## Calculated lattice parameter a, maximum zone-centre phonon frequency without LO shift and Young's modulus of crystals with the zinc-blende structure

The lattice parameter a, maximum zone-centre phonon frequency without LO shift and Young's modulus shown here for 17 crystals with the zinc-blende structure were not measured but calculated, with PBEsol as implemented in Quantum ESPRESSO 7.5.

| crystal | a (Å) | max. phonon at Γ, no LO shift (cm⁻¹) | Young's modulus (GPa) |
|---|---|---|---|
| CuCl | 5.287 | 168.88 | 30 |
| AuI | 6.369 | 71.11 | 19 |
| GaAs | 5.664 | 263.51 | 107 |
| SiSn | 5.986 | 343.46 | 95 |
| RbF | 6.166 | 179.75 | 9 |
| GePb | 6.320 | 178.50 | 47 |
| LiI | 6.330 | 269.13 | 13 |
| LiBr | 5.806 | 291.89 | 17 |
| ZnS | 5.351 | 280.76 | 91 |
| MgS | 5.648 | 332.58 | 49 |
| CuBr | 5.580 | 147.54 | 34 |
| HgTe | 6.513 | 109.37 | 37 |
| FeN | 4.173 | 649.66 | 217 |
| GeSn | 6.109 | 227.43 | 78 |
| TiN | 4.550 | 565.56 | 226 |
| BeO | 3.803 | 725.82 | 373 |
| CuO | 4.453 | 329.04 | 49 |

Among these crystals, RbF had the lowest Young's modulus (9 GPa) and BeO the highest (373 GPa). On the whole, the maximum zone-centre phonon frequency without LO shift increased with the Young's modulus, so that crystals with a higher Young's modulus mostly had a higher maximum zone-centre phonon frequency without LO shift. A comparison of GePb and LiBr gave a contrary result: GePb had a higher Young's modulus (47 GPa, against 17 GPa for LiBr), but its maximum zone-centre phonon frequency without LO shift was lower (178.50 cm⁻¹, against 291.89 cm⁻¹).